# Calculated density and formation energy of crystals of three elements

Listed below are 14 crystals of three elements together with their density and formation energy. These quantities were computed at the PBEsol level, and ABINIT was used for all calculations.

```
crystal	structure	density (g/cm³)	formation energy (eV/atom)
WMoB4	P-3m1	9.9	-0.430
Tl2MoO6	P-31m	8.7	-1.126
TiMo3N4	P-6m2	8.4	-0.919
HfSiO4	R-3m	8.1	-2.574
MoPbO4	I4_1/a	6.9	-1.845
LiInO2	R-3m	5.9	-1.661
TiSnSe4	P222_1	4.7	-0.527
NaNbO3	cubic perovskite	4.4	-2.542
HfTiO4	Pmc2_1	4.4	-3.246
Zn2BeS3	R3m	3.7	-0.885
GaB3P4	P-43m	3.5	-0.221
GeSO3	P2_1/m	3.4	-1.147
LiAlGe	half-Heusler	3.3	-0.305
AlBN2	R3m	3.3	-1.069
```

The lowest formation energy is obtained for HfTiO4, with -3.246 eV/atom, and the highest for GaB3P4, with -0.221 eV/atom. Within this set, the density and the formation energy appear to be unrelated. When the crystals are grouped, the 7 that contain oxygen show a mean formation energy of -2.020 eV/atom, while the remainder show -0.622 eV/atom.